The table lists the volume per atom and formation energy of 12 crystals of two elements. The values were calculated with SevenNet-l3i5 in SevenNet.

```
crystal    structure  volume per atom (Å³)  formation energy (eV/atom)
SiGe           P-6m2                 21.98                      0.0314
ZnNi       CsCl type                 12.03                     -0.2571
RbBi2    cubic Laves                 38.04                     -0.2971
ScAl2    cubic Laves                 18.18                     -0.5125
Ta3Mo2          Fmmm                 17.28                     -0.0643
Sc2Co         I4/mcm                 18.69                     -0.2886
Mg2Ni         P6_222                 17.12                     -0.1764
Pd4S         P-42_1c                 15.33                     -0.1770
Ge3N4          I-43d                 11.60                     -0.0357
ZnSn3       P6_3/mmc                 25.47                      0.1145
WMo2            Fmmm                 16.01                     -0.0180
In3Co       P4_2/mnm                 21.30                     -0.0331
```

No clear link between the volume per atom and the formation energy appears in these data.